## Calculated electron affinity, minimum direct gap and ionisation energy of films that contain oxygen

We calculated the electron affinity, minimum direct gap and ionisation energy of 10 films that contain oxygen with r2SCAN in the unnamed code. The results are collected in the table below. The crystal structures were relaxed beforehand with a different method, PBE.

| crystal | crystal structure | film | electron affinity (eV) | minimum direct gap (eV) | ionisation energy (eV) |
|---|---|---|---|---|---|
| SnO2(0001) | P3_221 | 6.4 Å | 6.5 | 2.0 | 8.434 |
| V2Cd2O7(110) | C2/m | 11.1 Å | 4.5 | 3.1 | 7.545 |
| MgTiO3(11-20) | R-3 | 10.2 Å | 3.9 | 3.3 | 7.155 |
| GaInO3(001) | C2/m | 11.9 Å | 5.9 | 0.9 | 6.780 |
| Al2O3(100) | Pbcn | 10.6 Å | 1.8 | 4.7 | 6.410 |
| KLaHf2O6(100) | Imm2 | 11.7 Å | 2.0 | 4.3 | 6.164 |
| MgCd3O4(010) | Cm | 7.1 Å | 4.6 | 1.5 | 6.039 |
| Ba2ZnMoO6(110) | Fm-3m | 11.6 Å | 3.5 | 2.2 | 5.689 |
| LaAgO2(11-20) | P6_3/mmc | 3.8 Å | 1.7 | 3.1 | 4.873 |
| Mg2ZnO3(001) | Immm | 13.6 Å | 2.6 | 2.0 | 4.564 |

Crystals with a larger electron affinity mostly have a smaller minimum direct gap. This is a tendency, not a strict rule. Compare V2Cd2O7(110) and Mg2ZnO3(001). V2Cd2O7(110) has the larger electron affinity, 4.5 eV against 2.6 eV. Its minimum direct gap, however, is larger: 3.1 eV against 2.0 eV. The tendency also fails for KLaHf2O6(100) and LaAgO2(11-20). KLaHf2O6(100) has the larger electron affinity of the two (2.0 eV and 1.7 eV), yet the minimum direct gap of KLaHf2O6(100), 4.3 eV, is larger than the 3.1 eV of LaAgO2(11-20). Among these crystals, the minimum direct gap ranges from 0.9 eV for GaInO3(001) to 4.7 eV for Al2O3(100).